# Crystals of space group P-3m1: calculated formation energy and mean nearest-neighbour distance

Calculations with rev-vdW-DF2 in VASP 6.6.1 have given us the formation energy and mean nearest-neighbour distance of 7 crystals of space group P-3m1, which are set out in the table below. The mean atomic mass in the table is not a result of the calculations but follows directly from the formula.

```
crystal,mean atomic mass (u),formation energy (eV/atom),mean nearest-neighbour distance (Å)
GeBi2Sb2Te7,135.6,-0.1640,3.0602
GeBi2Sb2Se7,107.2,-0.3157,2.8637
TiSnTe4,112.8,-0.3675,2.8773
GeBi2Sb2S7,79.9,-0.3987,2.7366
TiReSe4,91.7,-0.5648,2.5441
TiWTeSe3,99.4,-0.6480,2.5930
TiPtS4,61.9,-0.9633,2.4151
```

The table suggests that a higher formation energy goes, more often than not, with a larger mean nearest-neighbour distance. The comparison between GeBi2Sb2Se7 and TiSnTe4 runs the other way. Although the formation energy of GeBi2Sb2Se7 is higher, at -0.3157 eV/atom against -0.3675 eV/atom, its mean nearest-neighbour distance is smaller, at 2.8637 Å against 2.8773 Å.